# Films that contain oxygen: minimum direct gap and electron affinity

Listed are 6 films that contain oxygen together with their minimum direct gap and electron affinity. The numbers come from calculations with PBE, run in VASP 6.6.1. Be aware that the structures were not relaxed with the same method. The relaxation was done earlier with r2SCAN.

```
crystal        crystal structure   film  minimum direct gap (eV)  electron affinity (eV)
TiO2(110)               P4_2/mnm  9.7 Å                      1.4                   5.907
GeO2(100)                   Pbcn  6.5 Å                      2.3                   6.281
Ta2O5(010)                  Pmmn  6.5 Å                      3.0                   3.621
ZrO2(100)               P4_2/nmc  9.0 Å                      3.1                   2.089
ScAlO3(11-20)                R3c  7.6 Å                      3.7                   2.813
ZrSiO4(110)             I4_1/amd  7.0 Å                      4.3                   3.585
```

At 4.3 eV, ZrSiO4(110) tops the table in minimum direct gap, while TiO2(110) sits at the bottom with 1.4 eV. Crystals with a larger minimum direct gap tend to have a smaller electron affinity, though the trend has exceptions. There are exceptions, ZrSiO4(110) among them. Its minimum direct gap (4.3 eV) is larger than that of ZrO2(100) (3.1 eV), while its electron affinity (3.585 eV) is larger than that of ZrO2(100) (2.089 eV).